**Calculated minimum direct gap, electron affinity and mean nearest-neighbour distance of films with (001) faces that contain chlorine**

This table gives minimum direct gap, electron affinity and mean nearest-neighbour distance for 8 films with (001) faces that contain chlorine. None of these values are measured. They come from PBE calculations carried out in GPAW 26.7.0.

```
crystal        crystal structure                     film  minimum direct gap (eV)  electron affinity (eV)  mean nearest-neighbour distance (Å)
LiCl(001)              rock salt                    7.7 Å                     5.86                   1.294                               2.5163
NaCl(001)              rock salt                   11.2 Å                     5.00                   1.753                               2.8155
CsCl(001)                      –  11 Å, Cs at the surface                     4.62                   1.153                               3.5073
CsRb2Cl3(001)                  –  11 Å, Rb at the surface                     4.44                   1.522                               3.3944
CsTl2Cl3(001)                  –  11 Å, Tl at the surface                     3.35                   2.828                               3.2642
AgCl(001)              rock salt                   11.2 Å                     2.21                   4.503                               2.7804
CsAg2Cl3(001)                  –  11 Å, Ag at the surface                     1.40                   5.627                               2.9157
CdSbS2Cl(001)               Pnma                   12.8 Å                     0.94                   4.543                               2.5076
```

The electron affinity and the minimum direct gap tend to move in opposite directions here: a larger electron affinity usually comes with a smaller minimum direct gap. The trend does not hold for LiCl(001) and CsCl(001). The electron affinity is 1.294 eV for LiCl(001) and 1.153 eV for CsCl(001), while the minimum direct gap is 5.86 eV and 4.62 eV respectively, so the minimum direct gap of LiCl(001) is larger. Looking at the electron affinity column, the largest value is 5.627 eV for CsAg2Cl3(001) and the smallest is 1.153 eV for CsCl(001).